Lattice parameter a, Poisson's ratio and transverse speed of sound across crystals with the bcc structure

Below are calculated lattice parameter a, Poisson's ratio and transverse speed of sound for 7 crystals with the bcc structure. Method: MACE-MPA-0, program: MACE.

| crystal | a (Å) | Poisson's ratio | transverse speed of sound (km/s) |
|---|---|---|---|
| Cr | 2.865 | 0.22 | 4.314 |
| Fe | 2.877 | 0.29 | 3.563 |
| V | 2.979 | 0.45 | 1.780 |
| Mo | 3.151 | 0.34 | 3.278 |
| W | 3.175 | 0.32 | 2.812 |
| Ta | 3.319 | 0.42 | 1.444 |
| Sb | 3.771 | 0.41 | 1.248 |

Cr has the highest transverse speed of sound in the table at 4.314 km/s, and Sb the lowest at 1.248 km/s. On the whole, lattice parameter a goes down as transverse speed of sound goes up: where the transverse speed of sound is higher, the lattice parameter a tends to be smaller. Compare Mo and V: Mo has a transverse speed of sound of 3.278 km/s and V one of 1.780 km/s, so Mo has the higher transverse speed of sound. Its lattice parameter a is larger, though: 3.151 Å for Mo, 2.979 Å for V.